Band gap, electron affinity and ionisation energy of films that contain oxygen

Below are the band gap, electron affinity and ionisation energy of 16 films that contain oxygen, all computed with PW91 using GPAW 26.7.0. The structures were relaxed beforehand with PBE, a different method.

| crystal | crystal structure | film | band gap (eV) | electron affinity (eV) | ionisation energy (eV) |
|---|---|---|---|---|---|
| SnO2(100) | Pbcn | 9.6 Å | 0.90 | 6.902 | 7.8 |
| ZnO(110) | zinc blende | 11.5 Å | 1.10 | 4.971 | 6.1 |
| Ag2CO3(001) | P2_1/m | 5.0 Å | 1.48 | 4.334 | 5.8 |
| Zn3SO2(110) | Cmc2_1 | 10.4 Å | 1.68 | 4.798 | 6.5 |
| Li2TaSbO6(11-20) | R-3 | 7.8 Å | 1.98 | 5.162 | 7.1 |
| Ta2O5(100) | Cmmm | 9.7 Å | 2.02 | 4.199 | 6.2 |
| Y2O3(0001) | R-3c | 7.6 Å | 2.50 | 1.532 | 4.0 |
| Ga2O3(0001) | R-3c | 9.1 Å | 2.66 | 4.296 | 7.0 |
| NaLuO2(001) | I4_1/amd | 10.1 Å | 2.77 | 1.516 | 4.3 |
| Li2O(110) | antifluorite | 11.5 Å | 3.41 | 1.468 | 4.9 |
| MgBe3O4(010) | Cm | 4.3 Å | 3.54 | 2.191 | 5.7 |
| MgO(001) | rock salt | 17.0 Å | 3.63 | 1.648 | 5.3 |
| HfO2(100) | P4_2/nmc | 16.2 Å | 3.66 | 2.184 | 5.8 |
| SiO2(001) | P4_2/mnm | 5.4 Å | 4.17 | 3.764 | 7.9 |
| Al2O3(0001) | R-3c | 8.8 Å | 4.68 | 1.895 | 6.6 |
| LiBO2(110) | I-42d | 8.9 Å | 5.44 | 1.114 | 6.6 |

On the whole, the electron affinity is smaller where the band gap is larger. Not all crystals follow this. SiO2(001) has a larger band gap than Y2O3(0001) (4.17 eV against 2.50 eV) but a larger electron affinity (3.764 eV against 1.532 eV). The band gap ranges from 0.90 eV for SnO2(100) to 5.44 eV for LiBO2(110).